This table covers 12 point defects in crystals that contain lithium. For each, the distance to the site's neighbours and density of states near the Fermi level were computed with r2SCAN. GPAW 26.7.0 was used.

| crystal | crystal structure | defect | mean distance to neighbours (Å) | DOS within 0.4 eV of the Fermi level (states/eV per atom) |
|---|---|---|---|---|
| LiCo6P4 | P-6m2 | 25% Te | 2.44 | 0.632 |
| Li2GaRh | F-43m | Pd-doped, cell of 32 atoms | 2.62 | 0.329 |
| LiFeP | P4/nmm | 12.5% Cu | 2.71 | 0.555 |
| Li2CdPd | Heusler | Sb-doped, cell of 32 atoms | 2.77 | 0.266 |
| Li6AlCu | P-6m2 | 16.7% Ag | 2.81 | 0.319 |
| Li2Si | R-3m | 25% Ag | 2.87 | 0.189 |
| LiAlSi | P4/nmm | 25% Cd | 2.89 | 0.199 |
| Li2AgP | P6_3/mmc | 25% Cd | 2.93 | 0.190 |
| Li2Ga | Cmcm | Hg-doped, cell of 36 atoms | 2.94 | 0.246 |
| Li | bcc | Zr-doped, cell of 54 atoms | 3.07 | 0.497 |
| LiBi | P4/mmm | 25% Zn | 3.24 | 0.352 |
| Na5Li3 | Im-3m | Bi-doped, cell of 32 atoms | 3.27 | 0.426 |

At the top of the range in density of states near the Fermi level stands LiCo6P4 with 25% Te, with 0.632 states/eV per atom. At the bottom stands Li2Si with 25% Ag, with 0.189 states/eV per atom. No clear tendency links the distance to the site's neighbours to the density of states near the Fermi level in these data. A mean density of states near the Fermi level of 0.459 states/eV per atom is obtained for the 3 crystals that contain phosphorus. The remaining crystals give 0.314 states/eV per atom.